# The density and formation energy of crystals that contain niobium

Here are the density and formation energy I calculated for 15 crystals that contain niobium, using LDA as implemented in GPAW. Unlike the other columns, the mean atomic mass was not calculated but simply taken from the formula.

```
crystal        structure  density (g/cm³)  formation energy (eV/atom)  mean atomic mass (u)
Sr2NbAlO6         P4/mmm            5.612                     -3.3681                 39.11
Na2TaNbO6             R3            6.039                     -2.9202                 41.58
TaNb2N3            P-6m2           10.896                     -1.5848                 68.13
NbN          zinc blende            6.956                     -1.0824                 53.46
NbCu3O4            P-43m            4.565                     -1.0798                 43.44
Nb3AsP2             Fdd2            7.294                     -0.9996                 69.26
TaNbAsP               Cm            9.863                     -0.8868                 94.94
HfTaNbC3            P3m1           12.144                     -0.8152                 81.40
TiTaNbC3            P3m1            9.504                     -0.7890                 59.63
ZrNb3C4            Pm-3m            7.798                     -0.7352                 52.25
Ti2Nb4C3           P-3m1            7.091                     -0.5806                 55.93
NbAlNi2          Heusler            7.793                     -0.4725                 59.32
Ti4TaNb2Al9         Pmmm            5.352                     -0.3520                 50.07
NbAl5               R-3c            4.012                     -0.2465                 37.97
Nb3Hg              Pm-3n           11.402                      0.0420                119.83
```

The density ranges from 4.012 g/cm³ for NbAl5 up to 12.144 g/cm³ for HfTaNbC3. The mean atomic mass follows the density fairly well, in the sense that crystals whose density is higher mostly have a higher mean atomic mass too.

Not every pair fits, though. Sr2NbAlO6 has a density of 5.612 g/cm³ and NbCu3O4 one of 4.565 g/cm³, so Sr2NbAlO6 is the one with the higher density, and still its mean atomic mass of 39.11 u is lower than the 43.44 u of NbCu3O4. Density is the mean atomic mass divided by the volume per atom, so the heavier atoms of NbCu3O4 are outweighed by the room they take up, 15.8 Å³ per atom against 11.6 Å³ for Sr2NbAlO6. That is why NbCu3O4 ends up the less dense of the two. I also found Na2TaNbO6 and Ti4TaNb2Al9 running the other way. The density of Na2TaNbO6 is higher than that of Ti4TaNb2Al9, 6.039 g/cm³ versus 5.352 g/cm³, and yet the mean atomic mass of Na2TaNbO6 is lower, at 41.58 u versus 50.07 u. Although the atoms of Ti4TaNb2Al9 are heavier than those of Na2TaNbO6, Ti4TaNb2Al9 is less dense. The reason is the volume per atom: 15.5 Å³ for Ti4TaNb2Al9 against 11.4 Å³ for Na2TaNbO6. Density is mean atomic mass over volume per atom, so the extra room more than makes up for the heavier atoms. The 3 crystals that contain oxygen have a mean density of 5.405 g/cm³, while the others average 8.342 g/cm³.